For 15 aluminium-doped crystals we computed the distance to the site's neighbours and substitution energy with PBEsol in the unnamed plane-wave code, and the results are collected in the table.

| crystal | crystal structure | defect | mean distance to neighbours (Å) | substitution energy (eV) |
|---|---|---|---|---|
| W3Si5Ge | Fmm2 | Al-doped, cell of 27 atoms | 2.65 | 0.17 |
| Si5Ge3 | R3m | Al-doped, cell of 32 atoms | 2.43 | 0.76 |
| YGaO3 | Pnma | Al-doped, cell of 40 atoms | 1.93 | −2.97 |
| ZrB2 | P6/mmm | Al-doped, cell of 24 atoms | 2.01 | 3.38 |
| Co3NiSi8 | C2/m | Al-doped, cell of 36 atoms | 2.37 | 0.16 |
| GaInO3 | P6_3/mmc | Al-doped, cell of 40 atoms | 1.99 | −2.88 |
| SiGeSn2O8 | Imm2 | Al-doped, cell of 48 atoms | 1.92 | −1.97 |
| FeAg2SnS4 | Fmm2 | Al-doped, cell of 32 atoms | 2.28 | −1.54 |
| Si9Sn | R3m | Al-doped, cell of 40 atoms | 2.41 | −0.18 |
| MgZnO2 | P3m1 | Al-doped, cell of 32 atoms | 1.81 | −2.43 |
| GaInSb2 | Cm | Al-doped, cell of 32 atoms | 2.91 | 0.07 |
| GeAsSe | – | Al-doped, sheet, cell of 24 atoms | 2.44 | 0.09 |
| TiPtSi | Pnma | Al-doped, cell of 24 atoms | 2.61 | 0.81 |
| ZnH2O2 | – | Al-doped, sheet, cell of 45 atoms | 1.92 | −3.03 |
| Lu2Zn17 | R-3m | Al-doped, cell of 38 atoms | 2.59 | 0.09 |

The distance to the site's neighbours and the substitution energy broadly move together here. Where the distance to the site's neighbours is larger, the substitution energy is mostly higher too. An example that breaks the trend is Al-doped GaInSb2, which has a larger distance to the site's neighbours than Al-doped ZrB2 (2.91 Å and 2.01 Å) but a substitution energy that is lower (0.07 eV and 3.38 eV). If we split the table into the 5 crystals that contain oxygen and the rest, the mean distance to the site's neighbours comes out at 1.91 Å and 2.47 Å respectively. With nearly equal distance to the site's neighbours (2.01 Å and 1.99 Å), Al-doped ZrB2 and Al-doped GaInO3 still end up with quite different values of the substitution energy, 3.38 eV and −2.88 eV. Each defect is neutral, and its energy is counted for atoms exchanged with the pure elements.